# A table of crystals that contain calcium with density and volume per atom

The density and volume per atom below are computed values. We got them with PBE in VASP, for 10 crystals that contain calcium. The mean atomic mass is here for reference. It's fixed by the formula, not computed.

```
crystal     structure  density (g/cm³)  mean atomic mass (u)  volume per atom (Å³)
CaOs3          I4/mmm             15.6                   153                  16.2
CaAs2O5         P-6m2              3.4                    34                  16.4
CaO             I-43m              2.0                    28                  22.8
CaSe             R-3m              4.0                    60                  24.5
KCaZn4         I4/mmm              3.6                    57                  25.9
CaSe        rock salt              3.7                    60                  26.5
Ca2B             R-3m              1.7                    30                  29.4
Ca3Bi      Cu3Au type              4.1                    82                  33.4
Ca2I     antifluorite              2.8                    69                  40.4
NaCa             R-3m              1.3                    32                  40.5
```

Now compare the mean atomic mass with the density. A higher mean atomic mass mostly comes with a higher density. The trend isn't perfect. Compare Ca2I with KCaZn4. Mean atomic mass: 69 u and 57 u. Density: 2.8 g/cm³ and 3.6 g/cm³. So Ca2I has the higher mean atomic mass, but its density is lower. Density is mean atomic mass divided by volume per atom. Ca2I has the heavier atoms. But its atoms take 40.4 Å³ each, and those of KCaZn4 take 25.9 Å³. The extra room more than makes up for the mass. That is why Ca2I is less dense. The density runs from 1.3 g/cm³ for NaCa up to 15.6 g/cm³ for CaOs3.